## Gap between filled and empty levels and maximum atomic spin moment of point defects in crystals that contain zinc

The table lists the gap between filled and empty levels and maximum atomic spin moment of 12 point defects in crystals that contain zinc. All values were calculated with HSE06 in VASP. The crystal structures were relaxed beforehand with PBEsol.

```
crystal    crystal structure                                                             defect  gap between filled and empty levels (eV)  max. spin moment of an atom (μB)
K4ZnP2                  R-3m                                         Si-doped, cell of 28 atoms                                     0.769                               0.2
VZn2AsO7                  Cm                                         Br-doped, cell of 33 atoms                                     2.783                               1.0
MgZnCd2O4                 Pm                                                           6.25% As                                     1.113                               0.3
MgZn2Te3                Imm2                                         Bi-doped, cell of 30 atoms                                     1.221                               0.3
ZnCdSeS                 P3m1                                          P-doped, cell of 36 atoms                                     0.333                               0.2
ZnIn2Se4                 I-4  Sn-doped, −1% biaxial strain in the (001) plane, cell of 35 atoms                                     0.096                               0.1
K6ZnS4                P6_3mc                                                           12.5% As                                     0.000                               0.4
Mg2Zn3O5                 R3m                         Mg vacancy (site 1 of 2), cell of 29 atoms                                     0.189                               0.5
ZnHgTeSe                 R3m                                         Cu-doped, cell of 28 atoms                                     0.000                               0.2
MgZn5O6                 P3m1                                                            16.7% N                                     0.000                               0.7
K3ZnH5                I4/mcm                                       Zn vacancy, cell of 35 atoms                                     1.195                               0.0
ZnTe                wurtzite                                         Ga-doped, cell of 36 atoms                                     0.000                               0.2
```

The range of the maximum atomic spin moment runs from 0.0 μB for the Zn vacancy in K3ZnH5 to 1.0 μB for Br-doped VZn2AsO7. For these crystals, the gap between filled and empty levels and the maximum atomic spin moment appear unrelated. Consider the 4 crystals that contain oxygen. Their maximum atomic spin moment averages 0.6 μB. For all other crystals, the average is 0.2 μB.